# Crystals that contain iridium: calculated Fermi velocities

Calculated values of the Fermi velocities are reported for 18 crystals that contain iridium. SIESTA 5.4.2 was used throughout, with LDA as the method. The values of the mean atomic mass follow from the formula of each crystal and are not computed quantities.

| crystal | mean Fermi velocity (×10⁵ m/s) | mean atomic mass (u) |
|---|---|---|
| IrAs (NiAs type) | 6.830 | 133.6 |
| Ga2IrRu (P4/mmm) | 6.443 | 108.2 |
| IrW (Pmma) | 6.086 | 188.0 |
| IrMo (Pmma) | 5.896 | 144.1 |
| HfIr3 (Cu3Au type) | 5.355 | 188.8 |
| Sc2ZnIr (Heusler) | 5.223 | 86.9 |
| Cu3Ir (Cmmm) | 5.218 | 95.7 |
| TiAlIr2 (P4/mmm) | 5.101 | 114.8 |
| ZnIr (CsCl type) | 4.781 | 128.8 |
| PtIr3 (P-6m2) | 4.332 | 192.9 |
| CuIrMo2 (Pmm2) | 4.094 | 111.9 |
| NiIrRu2 (P2/m) | 3.964 | 113.3 |
| Cu2Ir (I4/mmm) | 3.874 | 106.4 |
| NiIr2 (Immm) | 3.814 | 147.7 |
| CuIr (P4/mmm) | 3.593 | 127.9 |
| CoCuAgIr (P3m1) | 2.972 | 105.6 |
| CoNiCuIr (P3m1) | 2.561 | 93.3 |
| FeIr2Sn (Heusler) | 1.716 | 139.7 |

No consistent trend linking the mean atomic mass to the Fermi velocity can be identified from the values listed. Averaged over the 3 crystals that contain nickel, the Fermi velocity is 3.446 ×10⁵ m/s. For the rest of the table, the average is 4.768 ×10⁵ m/s. The highest Fermi velocity in the table is found for IrAs (6.830 ×10⁵ m/s), and the lowest for FeIr2Sn (1.716 ×10⁵ m/s).